Results for point defects in crystals that contain selenium: outward shift of the neighbours, maximum gap near the Fermi level and maximum shift of a host atom

Below are outward shift of the neighbours, maximum gap near the Fermi level and maximum shift of a host atom for 10 point defects in crystals that contain selenium. All numbers come from our own PBE+D3(BJ) calculations in VASP 6.6.1.

| crystal | crystal structure | defect | mean outward shift of neighbours (Å) | max. gap near the Fermi level (eV) | max. shift of a host atom (Å) |
|---|---|---|---|---|---|
| Ga4Se3S | P3m1 | S-on-Se antisite (site 2 of 3), cell of 32 atoms | 0.0 | 0.93 | 0.04 |
| Sb4Se3SI4 | Pm | Sb vacancy (site 2 of 4), cell of 23 atoms | -0.5 | 0.93 | 2.04 |
| SbSeI | Pnma | I vacancy, cell of 23 atoms | -0.1 | 0.83 | 0.21 |
| WMo3Se4S4 | Pm | Se-on-S antisite (site 2 of 4), cell of 24 atoms | 0.0 | 0.71 | 0.03 |
| W4TeSe7 | P3m1 | Te-on-Se antisite (site 2 of 7), cell of 36 atoms | 0.1 | 0.70 | 0.08 |
| GaInSeS | R3m | S vacancy, cell of 27 atoms | -0.2 | 0.50 | 0.21 |
| Ga2In2Se3S | P3m1 | Ga vacancy (site 2 of 2), cell of 31 atoms | -0.6 | 0.36 | 1.15 |
| WMoSe2S2 | P-6m2 | Se vacancy, cell of 23 atoms | 0.0 | 0.35 | 0.06 |
| Sc2TeSe2 | R3m | Se vacancy (6-fold site), −1% biaxial strain in the (0001) plane, cell of 34 atoms | 0.0 | 0.25 | 0.05 |
| Mo2TeSe3 | P-3m1 | Te vacancy, cell of 35 atoms | -0.1 | 0.23 | 0.06 |

The outward shift of the neighbours and the maximum shift of a host atom tend to move in opposite directions: a larger outward shift of the neighbours usually comes with a smaller maximum shift of a host atom. The Te-on-Se antisite in W4TeSe7 and the S-on-Se antisite in Ga4Se3S do not fit the tendency. With the larger outward shift of the neighbours (0.1 Å against 0.0 Å), the Te-on-Se antisite in W4TeSe7 still has the larger maximum shift of a host atom (0.08 Å against 0.04 Å). For the maximum shift of a host atom, the Sb vacancy in Sb4Se3SI4 leads the table with 2.04 Å, and the Se-on-S antisite in WMo3Se4S4 comes last with 0.03 Å.